The calculations used CHGNet 0.3.0 as implemented in the chgnet package. They were carried out for 9 crystals of three elements. The table gives the resulting density and mean nearest-neighbour distance. The column of mean atomic mass was not calculated. It is derived from each formula.

```
crystal   structure  density (g/cm³)  mean nearest-neighbour distance (Å)  mean atomic mass (u)
Fe2MoB4        Immm            7.151                               1.9410                 35.84
GaPO4        P3_121            3.281                               1.5940                 27.45
In2Bi3Sb      P-6m2            8.085                               3.2041                163.06
Hf2TiN3       P-3m1           11.197                               2.2133                 74.48
PbSb2O6       P-31m            6.649                               2.0857                 60.75
HfTiO4           C2            6.165                               1.9549                 48.39
Nb3Ga2W3        R32           12.055                               2.6227                121.21
TiVO3           R3c            4.467                               1.9464                 29.36
Ta3NbO10       Amm2            5.242                               1.8827                 56.84
```

Where the mean atomic mass is higher, the density is mostly higher too. An exception appears with Ta3NbO10 and Fe2MoB4. With 56.84 u, Ta3NbO10 has the higher mean atomic mass, while Fe2MoB4 has 35.84 u. The density of Ta3NbO10, 5.242 g/cm³, is lower than the 7.151 g/cm³ of Fe2MoB4. Despite heavier atoms, Ta3NbO10 has the lower density. This follows from its volume per atom of 18.007 Å³. The corresponding value for Fe2MoB4 is 8.323 Å³. The volume ratio exceeds the mass ratio. The mean density is 5.161 g/cm³ for the 5 crystals that contain oxygen. For the rest it is 9.622 g/cm³. The highest density in the table belongs to Nb3Ga2W3, with 12.055 g/cm³. The lowest belongs to GaPO4, with 3.281 g/cm³.